Calculated density, formation energy, Debye temperature and elastic constant C11 for crystals that contain selenium

The table lists 11 crystals that contain selenium with their density, formation energy, Debye temperature and elastic constant C11. We calculated these values with PBE, using CP2K 2026.2.

```
crystal           density (g/cm³)  formation energy (eV/atom)  elastic Debye temperature (K)  C11 (GPa)
Ge2SeS (P4/mmm)             4.930                      -0.235                            366        121
SnPb6Se7 (R-3)              7.641                      -0.552                            207         84
Ge3Se2S (P-3m1)             5.180                      -0.227                            347        116
LaSe (rock salt)            6.312                      -1.972                            232        171
LiAsSe2 (R-3m)              4.730                      -0.543                            299        102
Rb2SeBr6 (Fm-3m)            3.763                      -1.102                            121         16
Ge3Se2S (I4/mmm)            5.126                      -0.240                            319        117
Ge2PbSe3 (P-3m1)            6.475                      -0.333                            272        100
Cd2TeSe (P-4m2)             5.365                      -0.532                            165         63
SrSe (rock salt)            4.399                      -2.036                            260         92
Ge2TeSe (R-3m)              5.830                      -0.160                            304        108
```

The elastic constant C11 reaches its maximum of 171 GPa for LaSe. Its minimum, 16 GPa, belongs to Rb2SeBr6. Crystals with a higher elastic constant C11 tend to have a higher Debye temperature. The trend is not strict. The trend does not hold for LaSe and Ge2TeSe. LaSe has an elastic constant C11 of 171 GPa, which is higher than the 108 GPa of Ge2TeSe. Its Debye temperature of 232 K is still lower than the 304 K of Ge2TeSe.